Computed formation energy and density for crystals of space group Cm

The table below holds the formation energy and density of 15 crystals of space group Cm, obtained from AM05 calculations performed in SIESTA.

| crystal | formation energy (eV/atom) | density (g/cm³) |
|---|---|---|
| Al5AsP4 | -0.5071 | 2.6 |
| Cu6SeS5 | -0.0970 | 5.1 |
| Al6GaAs6N | -0.4348 | 4.0 |
| CoNiPt6Si8 | -0.7062 | 11.2 |
| Al2In3BP6 | -0.1807 | 3.8 |
| InBSb2 | 0.5026 | 7.1 |
| GaIn5Sb6 | -0.0991 | 5.5 |
| Al6GaAs6P | -0.4235 | 3.7 |
| HfGeSn2O8 | -1.9328 | 6.4 |
| Ga2AsP | -0.3703 | 4.7 |
| Sc2AlInN4 | -1.3322 | 5.5 |
| MnZnS2 | -0.5834 | 3.8 |
| AlGa3As3P | -0.3761 | 4.5 |
| Cu6Te5Se | 0.1483 | 6.5 |
| Cd3TeSeS | -0.4981 | 5.4 |

Across these crystals, the density does not follow the formation energy in any evident way. At the extremes of density lie CoNiPt6Si8, with 11.2 g/cm³, and Al5AsP4, with 2.6 g/cm³. Averaged over the 5 crystals that contain phosphorus, the density is 3.9 g/cm³. The remaining crystals average 6.0 g/cm³.